# Crystals of two elements: net spin moment per atom, density of states near the Fermi level and degree of spin polarisation near the Fermi level

VASP calculations at the r2SCAN level gave the net spin moment per atom, density of states near the Fermi level and degree of spin polarisation near the Fermi level of 11 crystals of two elements shown in the table. The calculations used crystal structures relaxed with PBE.

```
crystal  structure  net moment per atom (μB)  DOS within 0.2 eV of the Fermi level (states/eV per atom)  degree of spin polarisation (%)
FeNi     CsCl type                      1.92                                                        1.3                            77.42
Fe3Ni5        Pmm2                      1.51                                                        0.8                            68.90
FeNi2       I4/mmm                      1.41                                                        0.6                            58.52
NiPt        P4/mmm                      0.63                                                        1.0                            63.24
Fe5Cu3      I4/mmm                      1.74                                                        0.7                            57.45
DyGa2       P6/mmm                      1.65                                                        1.2                            68.02
FeB           Cmcm                      0.93                                                        0.5                            48.43
CoGe     CsCl type                      0.45                                                        0.3                            27.13
Fe2Si        P-3m1                      1.13                                                        0.8                            23.24
Fe2Co3      I4/mmm                      2.24                                                        0.4                            35.58
Fe3Pt2      I4/mmm                      1.91                                                        0.7                            63.49
```

Of all crystals in the table, FeNi has the highest density of states near the Fermi level, at 1.3 states/eV per atom. CoGe has the lowest, at 0.3 states/eV per atom. Crystals with a higher density of states near the Fermi level mostly also have a higher degree of spin polarisation near the Fermi level. One exception is Fe2Si. Its density of states near the Fermi level is higher than that of FeNi2 (0.8 states/eV per atom against 0.6 states/eV per atom), but its degree of spin polarisation near the Fermi level, 23.24 %, is lower than that of FeNi2, 58.52 %.